**Table of calculated minimum direct gap, volume per atom and formation energy for crystals of two elements**

For 13 crystals of two elements, the minimum direct gap, volume per atom and formation energy were calculated with SCAN. The calculations were performed with VASP, and the results are collected in the table.

```
crystal    structure  minimum direct gap (eV)  volume per atom (Å³)  formation energy (eV/atom)
InI         P6_3/mmc                     2.41                52.985                      -0.523
Cs2O            R-3m                     1.83                33.924                      -1.162
LiI         wurtzite                     5.03                32.684                      -1.503
AlAs        wurtzite                     2.24                22.799                      -0.594
MgS      zinc blende                     4.17                22.448                      -1.670
Si5Sn          I-4m2                     0.49                22.158                       0.117
Si5Ge          I-4m2                     0.82                20.410                       0.011
AlP         wurtzite                     2.94                20.404                      -0.747
MgSe       NiAs type                     3.26                20.354                      -1.420
SrO        rock salt                     3.82                17.158                      -3.046
BaO2            Pnma                     4.17                16.551                      -2.160
HfO2        P4_2/nmc                     5.36                10.871                      -3.879
AlN         P6_3/mmc                     4.09                 9.645                      -1.603
```

Where the formation energy is higher, the minimum direct gap is mostly smaller. This trend is not followed by LiI and SrO. For LiI, the formation energy is -1.503 eV/atom and the minimum direct gap is 5.03 eV, while for SrO they are -3.046 eV/atom and 3.82 eV. Thus the formation energy of LiI is higher, but its minimum direct gap is larger. When the crystals are divided according to whether they contain oxygen, the mean formation energy is -2.562 eV/atom for the 4 that do and -0.881 eV/atom for those that do not. The formation energy is highest for Si5Sn (0.117 eV/atom) and lowest for HfO2 (-3.879 eV/atom).